I calculated the minimum direct gap and surface energy of 7 films that contain oxygen with r2SCAN, using the unnamed plane-wave code, and put the results in the table below.

\begin{tabular}{lrrrr}
\hline
crystal & crystal structure & film & minimum direct gap (eV) & surface energy (J/m²) \\
\hline
SnO2(101) & rutile & 8.0 Å & 1.3 & 1.753 \\
SrSnO3(001) & Pnma & 8.6 Å & 1.8 & 1.405 \\
Mg2ZnCdO4(11-20) & P3m1 & 6.7 Å & 2.0 & 1.153 \\
Li3AlGa2O6(010) & Cm & 13.8 Å & 2.2 & 0.880 \\
GaHO2(010) & Pnma & 7.4 Å & 3.2 & 1.461 \\
ThZrTiO6(010) & Cm & 5.8 Å & 3.7 & 1.115 \\
RbReO4(001) & I4\_1/a & 13.0 Å & 4.7 & 0.181 \\
\hline
\end{tabular}

I see a tendency for a higher surface energy to come with a smaller minimum direct gap, with a few entries that don't follow it. It doesn't hold for every pair. For GaHO2(010) I get a surface energy of 1.461 J/m² and a minimum direct gap of 3.2 eV, for Mg2ZnCdO4(11-20) a surface energy of 1.153 J/m² and a minimum direct gap of 2.0 eV, so GaHO2(010) has the higher surface energy but its minimum direct gap is larger. I get the largest minimum direct gap for RbReO4(001), 4.7 eV, and the smallest minimum direct gap for SnO2(101), 1.3 eV.